Elemental crystals: calculated transverse speed of sound, bulk modulus, longitudinal speed of sound and Young's modulus

We calculated the transverse speed of sound, bulk modulus, longitudinal speed of sound and Young's modulus of 12 elemental crystals with PBEsol, using ABINIT 10.8.3, and the results are collected in the following table.

| crystal | transverse speed of sound (km/s) | bulk modulus (GPa) | longitudinal speed of sound (km/s) | Young's modulus (GPa) |
|---|---|---|---|---|
| Si (diamond) | 5.2 | 94 | 8.71 | 152.09 |
| Mo (bcc) | 3.5 | 281 | 6.61 | 330.13 |
| Ta (bcc) | 2.0 | 207 | 4.20 | 189.71 |
| Si (P6_3/mmc) | 5.1 | 93 | 8.65 | 149.82 |
| Se (P3_121) | 1.9 | 29 | 3.20 | 48.95 |
| Pd (fcc) | 2.1 | 204 | 4.77 | 148.74 |
| W (bcc) | 2.9 | 324 | 5.25 | 407.47 |
| Co (fcc) | 3.5 | 238 | 6.46 | 297.56 |
| Al (hcp) | 2.9 | 80 | 6.34 | 62.95 |
| Se (P3_221) | 1.9 | 29 | 3.20 | 49.01 |
| Ca (fcc) | 2.2 | 18 | 4.20 | 21.38 |
| Te (P3_221) | 1.9 | 39 | 3.29 | 61.66 |

The bulk modulus tends to be higher where the Young's modulus is higher, although the trend is not strict. Not all crystals follow this pattern. The Young's modulus is higher for Si (diamond) (152.09 GPa) than for Pd (148.74 GPa), whereas the bulk modulus of Si (diamond) (94 GPa) is lower than that of Pd (204 GPa). The bulk modulus is highest for W (324 GPa) and lowest for Ca (18 GPa).